Mean nearest-neighbour distance and formation energy of crystals of space group Pm that contain silicon

This table holds 9 crystals of space group Pm that contain silicon. For each one it gives the mean nearest-neighbour distance and formation energy, as calculated with PET-OMat-S in UPET.

| crystal | mean nearest-neighbour distance (Å) | formation energy (eV/atom) |
|---|---|---|
| Si5GeP2N6 | 1.823 | -0.5994 |
| Zr2Si2GeSnN8 | 1.863 | -0.7309 |
| Si4GeC3 | 1.959 | 0.0854 |
| Co3PtSi4 | 2.301 | -0.5577 |
| Ni8Si3Ge | 2.330 | -0.4838 |
| NiPt2RuSi4 | 2.399 | -0.6068 |
| ZrV2IrSi4 | 2.487 | -0.4471 |
| ZrSiGe4Sn2 | 2.572 | 0.1782 |
| Zr3HfSi4 | 2.601 | -0.9085 |

For these crystals, the formation energy and the mean nearest-neighbour distance do not seem to be related. The mean nearest-neighbour distance ranges from 1.823 Å for Si5GeP2N6 to 2.601 Å for Zr3HfSi4. Compare Si5GeP2N6 with NiPt2RuSi4. Their formation energy is close, -0.5994 eV/atom and -0.6068 eV/atom. But the mean nearest-neighbour distance is 1.823 Å for Si5GeP2N6 and 2.399 Å for NiPt2RuSi4.